Calculated minimum direct gaps of crystals of space group P4/mmm

For 9 crystals of space group P4/mmm, the minimum direct gaps were calculated with LDA, using Quantum ESPRESSO, and the results are collected in the table. Lattice and atomic positions were taken from an earlier relaxation carried out with PBE. The mean atomic mass is given for reference and is obtained from the formula alone.

```
crystal    mean atomic mass (u)  minimum direct gap (eV)
BaTiAl2O6                    34                    0.842
Rb5ICl4                      70                    3.483
Cs5ICl4                      93                    3.689
K5ICl4                       46                    3.442
Tl5ICl4                     129                    2.192
Ti2SnPbO6                    52                    1.328
ScAlN2                       25                    0.623
ZrSnPb2O6                    72                    2.296
ScAlBi2O6                    59                    0.942
```

In most pairs of crystals, the one with the higher mean atomic mass also has the larger minimum direct gap. Tl5ICl4 and Rb5ICl4 go against this tendency: Tl5ICl4 has the higher mean atomic mass (129 u against 70 u), yet its minimum direct gap is smaller, 2.192 eV against 3.483 eV. The minimum direct gap increases step by step in the series K5ICl4 3.442 eV, Rb5ICl4 3.483 eV, Cs5ICl4 3.689 eV, in which one element descends through its group.

These results say nothing about whether every crystal listed can be made. Some are known only from calculations.